Computed band gap and volume per atom for crystals of 5 elements

The following table presents calculated values of the band gap and volume per atom for 8 crystals of 5 elements. The calculations were performed in GPAW with LDA.

| crystal | band gap (eV) | volume per atom (Å³) |
|---|---|---|
| CsRbAgBiBr6 (P4mm) | 0.0 | 34.0 |
| GeSn2PbSe2S2 (P4/mmm) | 0.0 | 23.7 |
| AlGaIn2B2As6 (Cm) | 0.2 | 20.4 |
| CoPtRuMoSi8 (P2/m) | 0.0 | 14.5 |
| Li6Zn2Pt6GeSn (Fmm2) | 0.0 | 13.9 |
| Ba4Sc2TaNbO12 (I4/mmm) | 0.7 | 13.4 |
| BaSrTiSnO6 (F-43m) | 3.2 | 12.6 |
| YScAlInN4 (Pmm2) | 1.2 | 11.5 |

A tendency can be observed for the band gap to be smaller in crystals whose volume per atom is larger, though not without exceptions. AlGaIn2B2As6 departs from this tendency: its volume per atom is larger than that of Li6Zn2Pt6GeSn (20.4 Å³ against 13.9 Å³), yet its band gap is larger (0.2 eV against 0.0 eV). Measured band gaps are usually larger than those calculated with LDA. It is generally observed that LDA slightly underestimates volumes relative to measurement, which leads to densities that are slightly too high.